Gathered in the table are 7 crystals that contain copper, together with their minimum direct gap, density, formation energy and mean nearest-neighbour distance as calculated with VASP using PBE.

```
crystal             minimum direct gap (eV)  density (g/cm³)  formation energy (eV/atom)  mean nearest-neighbour distance (Å)
Al5CuS8 (F-43m)                         1.5             3.01                      −0.999                                 2.32
Li3Cu3AsN (Pmmm)                        0.6             3.05                       0.040                                 2.07
Sc3CuTe2S3 (P-62m)                      1.2             3.05                      −1.029                                 2.42
KZrCuS3 (Cmcm)                          0.6             3.63                      −1.284                                 2.50
Cs2Cu2IBr5 (Fmm2)                       0.2             4.40                      −1.000                                 2.72
ScZn2CuSe4 (I-42m)                      1.4             4.75                      −0.826                                 2.48
NbCu3Se3S (R3m)                         1.9             5.01                      −0.557                                 2.38
```

Of the crystals in the table, Cs2Cu2IBr5 has the largest mean nearest-neighbour distance, at 2.72 Å, while Li3Cu3AsN has the smallest, at 2.07 Å. In most of these crystals a higher formation energy is matched by a smaller mean nearest-neighbour distance, although this holds as a tendency rather than a rule. One departure from the trend concerns Cs2Cu2IBr5 and Sc3CuTe2S3. Although the formation energy of Cs2Cu2IBr5 is higher, at −1.000 eV/atom compared with −1.029 eV/atom, its mean nearest-neighbour distance is larger, 2.72 Å against 2.42 Å. Volumes calculated with PBE are usually slightly larger than measured, so the resulting densities tend to be slightly too low.